For 15 crystals that contain chromium we calculated the band gap on the k-point mesh and volume per atom with PBE+U, using VASP, and the results are collected in the following table. Gaps under 0.1 eV are given as zero.

| crystal | structure | gap on the k-point mesh (eV) | volume per atom (Å³) |
|---|---|---|---|
| CrTl5F9 | Pmc2_1 | 0.7 | 20.2 |
| Rb2Cr3TlF12 | R-3m | 2.4 | 17.2 |
| Sr2CrCuF10 | P-1 | 0.0 | 16.7 |
| Rb2LiCr3F12 | R-3m | 3.1 | 15.6 |
| Ba3Cr2O5F2 | I4/mmm | 2.4 | 15.1 |
| Sr3ScCrO6 | R-3c | 3.6 | 13.9 |
| CrAgAuO3 | C2/c | 0.0 | 13.3 |
| MgCrBi2O6 | R3 | 0.0 | 12.7 |
| Ba3SrCr4O12 | Pmmm | 0.0 | 12.4 |
| Y2CrMoO7 | Imma | 0.9 | 12.2 |
| Sr2CrB2O7 | P-42_1m | 1.6 | 12.1 |
| Mg2Nb2Cr2O9 | C2 | 1.1 | 11.6 |
| LiDyCrO4 | Pmmn | 0.7 | 11.3 |
| NaTi6Cr2O13 | R-3 | 0.0 | 11.2 |
| Na3Cr2FeO6 | C2/m | 2.4 | 10.8 |

CrTl5F9 has the largest volume per atom here, 20.2 Å³, while Na3Cr2FeO6 has the smallest volume per atom, 10.8 Å³. Knowing the volume per atom of a crystal here tells us little about its band gap on the k-point mesh. The mean volume per atom is 12.4 Å³ for the 11 crystals that contain oxygen and 17.4 Å³ for those that do not.